This table contains calculated values of substitution energy, change in volume per atom and distance to the site's neighbours for 6 point defects in crystals that contain arsenic. The calculations used rev-vdW-DF2 and were carried out in CP2K 2026.2.

```
crystal      crystal structure                      defect  substitution energy (eV)  change in volume (%)  mean distance to neighbours (Å)
CdGeAs2                  I-42d  Te-doped, cell of 32 atoms                      0.15                  2.37                            2.824
Al2AsP                   P-4m2  Ge-doped, cell of 32 atoms                      1.97                  0.38                            2.457
SrAl2InAs                 P3m1  Pb-doped, cell of 30 atoms                      1.01                  1.89                            2.927
Al4BSbAs4                   Cm  Pb-doped, cell of 30 atoms                      1.96                  2.40                            2.806
AlAs               zinc blende  Bi-doped, cell of 54 atoms                      1.60                  1.30                            2.662
Ca3Ag3SbAs2              P-62m  Au-doped, cell of 54 atoms                     −0.15                 −0.09                            3.194
```

On the whole, distance to the site's neighbours decreases as substitution energy increases. Entries with a higher substitution energy mostly show a smaller distance to the site's neighbours. The tendency does not hold for Pb-doped SrAl2InAs compared with Te-doped CdGeAs2. Although the substitution energy of Pb-doped SrAl2InAs is higher (1.01 eV against 0.15 eV), its distance to the site's neighbours, 2.927 Å, is larger than the 2.824 Å of Te-doped CdGeAs2. The highest substitution energy in the table belongs to Ge-doped Al2AsP (1.97 eV), the lowest to Au-doped Ca3Ag3SbAs2 (−0.15 eV).

Defect energies are for neutral defects and for atoms exchanged with the pure elements.